### Mean nearest-neighbour distance, formation energy and transverse speed of sound of crystals that contain carbon

The table holds calculated mean nearest-neighbour distance, formation energy and transverse speed of sound of 7 crystals that contain carbon. Method: PET-OMat-S. Program: UPET.

| crystal | structure | mean nearest-neighbour distance (Å) | formation energy (eV/atom) | transverse speed of sound (km/s) |
|---|---|---|---|---|
| Mn2Cr2C | P4/mmm | 2.0289 | 0.06 | 4.3 |
| TaNbC2 | C2 | 2.1484 | -0.15 | 3.5 |
| NbAlCN | P4/mmm | 2.1842 | -0.53 | 4.6 |
| Ti3TaC2 | P6_3/mmc | 2.2604 | -0.60 | 2.8 |
| Zr7HfC6N2 | C2/m | 2.3200 | -1.20 | 4.7 |
| Hf3Nb2C2N3 | Imm2 | 2.2558 | -1.23 | 3.6 |
| Hf5NbCN5 | P3m1 | 2.2590 | -1.56 | 3.4 |

Here the formation energy says little about the transverse speed of sound. No clear trend is seen. Zr7HfC6N2 has the highest transverse speed of sound in the table, 4.7 km/s. The lowest transverse speed of sound belongs to Ti3TaC2, with 2.8 km/s.